What follows is a table of change in volume per atom and substitution energy for 16 scandium-doped crystals, all of it calculated with SevenNet-0 in SevenNet 0.13.0.

\begin{tabular}{lrrrr}
\hline
crystal & crystal structure & defect & change in volume (\%) & substitution energy (eV) \\
\hline
Ta2Si & I4/mcm & Sc-doped, cell of 24 atoms & 0.86 & -0.26 \\
TiB & Pnma & Sc-doped, cell of 32 atoms & 1.28 & 0.88 \\
TiVC2 & P4/mmm & Sc-doped, cell of 32 atoms & 1.32 & 1.47 \\
LaLuO3 & P3m1 & Sc-doped, cell of 30 atoms & -0.35 & 0.54 \\
IrO2 & P4\_2/mnm & Sc-doped, cell of 24 atoms & 1.47 & -6.79 \\
HfAl2 & P6\_3/mmc & Sc-doped, cell of 36 atoms & 0.26 & -0.15 \\
ZrHfN2 & P-6m2 & Sc-doped, cell of 36 atoms & -0.47 & -0.66 \\
ZrTa2C3 & P-3m1 & Sc-doped, cell of 24 atoms & -0.30 & -0.01 \\
AlAgS2 & P3m1 & Sc-doped, cell of 36 atoms & 1.40 & -2.13 \\
Hf3InN4 & Pm-3m & Sc-doped, cell of 64 atoms & -0.04 & -0.90 \\
ZrV2 & cubic Laves & Sc-doped, cell of 24 atoms & 0.41 & 0.21 \\
Sr2Ca2SiGe & Pmn2\_1 & Sc-doped, cell of 24 atoms & -1.97 & -0.08 \\
HfO2 & P2\_1/c & Sc-doped, cell of 24 atoms & 0.08 & 2.49 \\
Ti2NbSi2 & P4/mbm & Sc-doped, cell of 30 atoms & 1.17 & 0.28 \\
ZrHfO4 & Cmmm & Sc-doped, cell of 24 atoms & 0.64 & 2.37 \\
ZrTi3Si4 & Pm & Sc-doped, −2.4\% biaxial strain in the (100) plane, cell of 32 atoms & -0.03 & 0.14 \\
\hline
\end{tabular}

Of all the crystals in the table, Sc-doped HfO2 has the highest substitution energy, 2.49 eV. The lowest substitution energy, -6.79 eV, belongs to Sc-doped IrO2. In this table I find no clear connection between the change in volume per atom and the substitution energy. I treat the defects as neutral and quote their energies for atoms exchanged with the pure elements.